For 9 crystals of space group F-43m that contain platinum, the minimum optical phonon frequency and lattice parameter a were calculated with SevenNet-0 using SevenNet, and the results are collected in the following table.

```
crystal,min. optical phonon at Γ (cm⁻¹),a (Å)
MgPt4Sn,-54.04,7.5552
HfPt5,-69.64,7.3960
GaAg2Pt,76.86,6.4176
Mg2GaPt,78.91,6.4042
Zn2GaPt,36.22,6.2519
AlCuAgPt,106.07,6.2115
FePd2Pt,110.47,6.1792
TaMnAlPt,111.32,6.1752
TiCu2Pt,82.47,6.0589
```

The minimum optical phonon frequency ranges from −69.64 cm⁻¹ for HfPt5 to 111.32 cm⁻¹ for TaMnAlPt. The minimum optical phonon frequency and the lattice parameter a tend to move in opposite directions: most crystals with a higher minimum optical phonon frequency have a smaller lattice parameter a. Not every pair follows this rule. With 110.47 cm⁻¹ against 82.47 cm⁻¹, FePd2Pt has a higher minimum optical phonon frequency than TiCu2Pt, but its lattice parameter a is larger: 6.1792 Å compared with 6.0589 Å. By convention, the table gives imaginary phonon frequencies as negative values. When a structure has an imaginary frequency, it is not stable in that form.